Computed maximum gap near the Fermi level, maximum shift of a host atom, defect formation energy and outward shift of the neighbours for a set of point defects in crystals that contain aluminium

The table below lists the maximum gap near the Fermi level, maximum shift of a host atom, defect formation energy and outward shift of the neighbours of 13 point defects in crystals that contain aluminium. All values were calculated with PBE in VASP.

```json
[
  {"crystal": "Al2GaN3", "crystal structure": "P3m1", "defect": "N vacancy (next to 4 Al), +2% biaxial strain in the (0001) plane, cell of 23 atoms", "max. gap near the Fermi level (eV)": 1.75, "max. shift of a host atom (Å)": 0.07, "defect formation energy (eV)": 5.31, "mean outward shift of neighbours (Å)": 0.004},
  {"crystal": "Al2In3P5", "crystal structure": "Imm2", "defect": "In-on-Al antisite, cell of 30 atoms", "max. gap near the Fermi level (eV)": 1.16, "max. shift of a host atom (Å)": 0.15, "defect formation energy (eV)": 0.78, "mean outward shift of neighbours (Å)": 0.147},
  {"crystal": "AlN", "crystal structure": "–", "defect": "N vacancy, sheet, cell of 31 atoms", "max. gap near the Fermi level (eV)": 2.79, "max. shift of a host atom (Å)": 0.05, "defect formation energy (eV)": 3.14, "mean outward shift of neighbours (Å)": -0.055},
  {"crystal": "ScAlN2", "crystal structure": "R-3m", "defect": "N vacancy (next to 6 Sc), cell of 31 atoms", "max. gap near the Fermi level (eV)": 0.41, "max. shift of a host atom (Å)": 0.05, "defect formation energy (eV)": 3.94, "mean outward shift of neighbours (Å)": 0.044},
  {"crystal": "ScAlGa2O6", "crystal structure": "R3", "defect": "Al-on-Sc antisite, cell of 40 atoms", "max. gap near the Fermi level (eV)": 3.58, "max. shift of a host atom (Å)": 0.18, "defect formation energy (eV)": 1.30, "mean outward shift of neighbours (Å)": -0.128},
  {"crystal": "Al3Ga2Sb5", "crystal structure": "Cm", "defect": "Al-on-Ga antisite (site 2 of 2), cell of 30 atoms", "max. gap near the Fermi level (eV)": 0.68, "max. shift of a host atom (Å)": 0.00, "defect formation energy (eV)": -0.02, "mean outward shift of neighbours (Å)": 0.004},
  {"crystal": "Al5GaAs6", "crystal structure": "Pmm2", "defect": "Al vacancy (site 1 of 3), cell of 23 atoms", "max. gap near the Fermi level (eV)": 1.25, "max. shift of a host atom (Å)": 0.75, "defect formation energy (eV)": 3.34, "mean outward shift of neighbours (Å)": 0.248},
  {"crystal": "Al5GaN6", "crystal structure": "P31m", "defect": "N vacancy (site 3 of 3), cell of 35 atoms", "max. gap near the Fermi level (eV)": 2.50, "max. shift of a host atom (Å)": 0.07, "defect formation energy (eV)": 5.19, "mean outward shift of neighbours (Å)": -0.025},
  {"crystal": "Al2SbAs", "crystal structure": "P-4m2", "defect": "Al vacancy (next to 4 As), cell of 31 atoms", "max. gap near the Fermi level (eV)": 0.93, "max. shift of a host atom (Å)": 0.09, "defect formation energy (eV)": 3.37, "mean outward shift of neighbours (Å)": -0.054},
  {"crystal": "ZnAl2Se4", "crystal structure": "I-4", "defect": "Zn-on-Al antisite (site 2 of 2), cell of 35 atoms", "max. gap near the Fermi level (eV)": 2.08, "max. shift of a host atom (Å)": 0.06, "defect formation energy (eV)": 1.77, "mean outward shift of neighbours (Å)": 0.052},
  {"crystal": "LuAl3O6", "crystal structure": "Cm", "defect": "O vacancy (site 3 of 6), cell of 29 atoms", "max. gap near the Fermi level (eV)": 2.44, "max. shift of a host atom (Å)": 0.17, "defect formation energy (eV)": 6.50, "mean outward shift of neighbours (Å)": -0.016},
  {"crystal": "Al2GaInN4", "crystal structure": "P-42m", "defect": "Al-on-In antisite, cell of 32 atoms", "max. gap near the Fermi level (eV)": 1.89, "max. shift of a host atom (Å)": 0.20, "defect formation energy (eV)": -3.22, "mean outward shift of neighbours (Å)": -0.201},
  {"crystal": "Al6Sb2As3P", "crystal structure": "Cm", "defect": "Al vacancy (site 2 of 6), cell of 35 atoms", "max. gap near the Fermi level (eV)": 0.80, "max. shift of a host atom (Å)": 0.55, "defect formation energy (eV)": 3.47, "mean outward shift of neighbours (Å)": -0.216}
]
```

Among these crystals, the maximum shift of a host atom is largest for the Al vacancy in Al5GaAs6 and smallest for the Al-on-Ga antisite in Al3Ga2Sb5, with values of 0.75 Å and 0.00 Å respectively. We find no clear connection between outward shift of the neighbours and maximum shift of a host atom among these crystals. Of the crystals in the table, 3 contain arsenic. Their mean maximum shift of a host atom is 0.46 Å, whereas the remaining crystals have a mean of 0.10 Å.

Each defect is neutral, and its energy is taken relative to the pure elements, with which atoms are exchanged.